**Crystals that contain nickel: Debye temperature, minimum optical phonon frequency and longitudinal speed of sound**

The table below lists the Debye temperature, minimum optical phonon frequency and longitudinal speed of sound of 11 crystals that contain nickel, all calculated with SevenNet-0 in SevenNet 0.13.0.

| crystal | structure | elastic Debye temperature (K) | min. optical phonon at Γ (cm⁻¹) | longitudinal speed of sound (km/s) |
|---|---|---|---|---|
| Fe2NiCu2 | Immm | 339.38 | 76.8 | 5.0 |
| BaZrNi2Sb2 | R3m | 209.04 | 55.5 | 3.6 |
| NiCu2Rh2 | Immm | 334.64 | 84.6 | 5.2 |
| NiSnBi2O6 | R3 | 299.03 | 76.8 | 4.0 |
| TaNiSi | half-Heusler | 236.90 | 227.6 | 4.5 |
| HfNiSi2 | Pmn2_1 | 310.99 | 83.8 | 4.9 |
| Ni2O3 | R-3c | 352.62 | 125.1 | 5.4 |
| InNi2AuBi | P3m1 | 158.16 | 52.0 | 3.2 |
| Fe3Ni2 | C2/m | 364.06 | 83.1 | 4.9 |
| Ga2Ni2Sn | P4/mbm | 216.23 | 58.8 | 4.2 |
| NiRuSi2 | Pmn2_1 | 396.16 | 97.0 | 5.9 |

Of the crystals in the table, TaNiSi has the highest minimum optical phonon frequency (227.6 cm⁻¹) and InNi2AuBi the lowest minimum optical phonon frequency (52.0 cm⁻¹). On the whole, the longitudinal speed of sound goes up with the minimum optical phonon frequency: where the minimum optical phonon frequency is higher, the longitudinal speed of sound is mostly higher too.

The tendency does not hold for TaNiSi and Fe2NiCu2. Although TaNiSi has a higher minimum optical phonon frequency (227.6 cm⁻¹ against 76.8 cm⁻¹), its longitudinal speed of sound (4.5 km/s) is lower than that of Fe2NiCu2 (5.0 km/s). If you separate out the 3 crystals that contain silicon, their mean minimum optical phonon frequency is 136.1 cm⁻¹, compared with 76.6 cm⁻¹ for the rest.